## Notes on ionisation energy, band gap and electron affinity in films that contain oxygen

Table of ionisation energy, band gap and electron affinity, calculated with TPSS in VASP 6.6.1, covering 11 films that contain oxygen. These calculations use geometries relaxed earlier with PBE.

| crystal | crystal structure | film | ionisation energy (eV) | band gap (eV) | electron affinity (eV) |
|---|---|---|---|---|---|
| Al2O3(100) | C2/m | 17.4 Å | 6.853 | 4.3 | 2.516 |
| TiZnO3(0001) | R-3 | 9.4 Å | 6.361 | 3.3 | 3.100 |
| MgTi2O5(010) | Cmcm | 9.8 Å | 7.632 | 2.6 | 5.071 |
| Zr2SnO6(010) | – | 8 Å, Sn at the surface | 5.864 | 1.8 | 4.031 |
| LiBiO3(11-20) | R-3c | 10.9 Å | 7.381 | 0.2 | 7.212 |
| Zr2HfO6(010) | – | 8 Å, Hf at the surface | 3.798 | 2.2 | 1.639 |
| TiSiO4(100) | Cmmm | 12.6 Å | 7.642 | 1.4 | 6.219 |
| Zr2TiO6(010) | – | 8 Å, Ti at the surface | 5.024 | 2.5 | 2.554 |
| TaSi2BiO8(100) | I-4m2 | 10.3 Å | 6.620 | 2.4 | 4.177 |
| MgSiO3(0001) | R-3 | 13.7 Å | 5.103 | 4.2 | 0.854 |
| CeO2(111) | fluorite | 6.3 Å | 6.234 | 1.9 | 4.367 |

Most crystals with a larger band gap have a smaller electron affinity, but the trend is not strict. Against the trend, TiZnO3(0001) has an electron affinity of 3.100 eV, larger than the 1.639 eV of Zr2HfO6(010), even though its band gap of 3.3 eV is larger than the 2.2 eV of Zr2HfO6(010).

A further case: band gap is 2.6 eV for MgTi2O5(010) and 1.8 eV for Zr2SnO6(010), so MgTi2O5(010) has the larger band gap. Even so, the electron affinity of MgTi2O5(010) (5.071 eV) is larger than that of Zr2SnO6(010) (4.031 eV). The largest band gap in the table is that of Al2O3(100) (4.3 eV), the smallest that of LiBiO3(11-20) (0.2 eV).